Computed electron affinity and minimum direct gap for a set of films that contain germanium

Calculations with LDA in VASP provided the electron affinity and minimum direct gap of 14 films that contain germanium, which are presented in the following table.

| crystal | crystal structure | film | electron affinity (eV) | minimum direct gap (eV) |
|---|---|---|---|---|
| GeO2(0001) | P3_221 | 11.3 Å | 5.5 | 3.015 |
| Ge3S2O4(101) | – | 7 Å, S at the surface | 5.3 | 1.142 |
| Ge2SiN4(010) | P2_1/m | 7.5 Å | 5.2 | 0.950 |
| BeGeAs2(11-20) | R3m | 7.6 Å | 5.0 | 0.635 |
| GeSe2(010) | Fdd2 | 15.5 Å | 4.6 | 1.309 |
| Si3Ge2C(11-20) | P3m1 | 3.6 Å | 4.6 | 0.709 |
| MgGeO3(11-20) | R-3 | 9.8 Å | 4.6 | 2.701 |
| GeSn2C(11-20) | R3m | 5.8 Å | 4.4 | 0.402 |
| SiGe2C(11-20) | R3m | 3.5 Å | 4.4 | 0.910 |
| Si3Ge(100) | C2/m | 18.9 Å, H-capped | 4.0 | 0.738 |
| Zn2GeS4(101) | I-42m | 14.0 Å | 4.0 | 2.417 |
| Ge3Sn(11-20) | R3m | 8.3 Å, H-capped | 3.9 | 0.952 |
| SiGeN2O(100) | P2_1 | 19.1 Å | 3.9 | 3.284 |
| Si2Ge3Sn(11-20) | P3m1 | 4.0 Å, H-capped | 3.1 | 1.987 |

No consistent tendency in the electron affinity can be read from the minimum direct gap for this set of crystals. The largest electron affinity in the table belongs to GeO2(0001), with 5.5 eV. At the other end of the range lies Si2Ge3Sn(11-20), with 3.1 eV. For Ge2SiN4(010) the minimum direct gap is 0.950 eV, for Ge3Sn(11-20) it is 0.952 eV, practically the same. Their electron affinity, however, is 5.2 eV and 3.9 eV respectively.